## Calculated values of maximum gap near the Fermi level and defect formation energy across selenium vacancies in crystals that contain sulfur

The table below lists the maximum gap near the Fermi level and defect formation energy of 8 selenium vacancies in crystals that contain sulfur, calculated with r2SCAN+D3(BJ) in GPAW 26.7.0.

<table>
<tr><th>crystal</th><th>crystal structure</th><th>defect</th><th>max. gap near the Fermi level (eV)</th><th>defect formation energy (eV)</th></tr>
<tr><td>Hf2SeS3</td><td>P3m1</td><td>Se vacancy, cell of 23 atoms</td><td>1.118</td><td>4.08</td></tr>
<tr><td>HfSeS</td><td>P2_1/m</td><td>Se vacancy, cell of 23 atoms</td><td>1.511</td><td>3.94</td></tr>
<tr><td>W3MoSe7S</td><td>P3m1</td><td>Se vacancy (site 2 of 7), cell of 35 atoms</td><td>0.629</td><td>3.22</td></tr>
<tr><td>W2Mo2Se7S</td><td>P3m1</td><td>Se vacancy (site 4 of 7), cell of 35 atoms</td><td>0.739</td><td>3.22</td></tr>
<tr><td>WMoSe2S2</td><td>Cm</td><td>Se vacancy (site 2 of 4), cell of 23 atoms</td><td>0.367</td><td>3.10</td></tr>
<tr><td>W2Se3S</td><td>P-6m2</td><td>Se vacancy (site 1 of 3), cell of 35 atoms</td><td>0.554</td><td>3.10</td></tr>
<tr><td>Mo2Se3S</td><td>P-6m2</td><td>Se vacancy (site 1 of 3), cell of 35 atoms</td><td>0.281</td><td>3.03</td></tr>
<tr><td>Mo4Se5S3</td><td>Cm</td><td>Se vacancy (site 2 of 5), cell of 23 atoms</td><td>0.321</td><td>2.97</td></tr>
</table>

Of the crystals listed, the Se vacancy in HfSeS has the largest maximum gap near the Fermi level (1.511 eV) and the Se vacancy in Mo2Se3S the smallest (0.281 eV). On the whole, the maximum gap near the Fermi level tends to rise with the defect formation energy. Compare the Se vacancy in Hf2SeS3 with the Se vacancy in HfSeS: the former has the higher defect formation energy, at 4.08 eV against 3.94 eV, but its maximum gap near the Fermi level of 1.118 eV is smaller than the 1.511 eV of the Se vacancy in HfSeS. Averaged over the 5 crystals that contain molybdenum, the maximum gap near the Fermi level is 0.467 eV. The remaining crystals average 1.061 eV.

Defect energies are given for neutral defects, with atoms exchanged with the pure elements.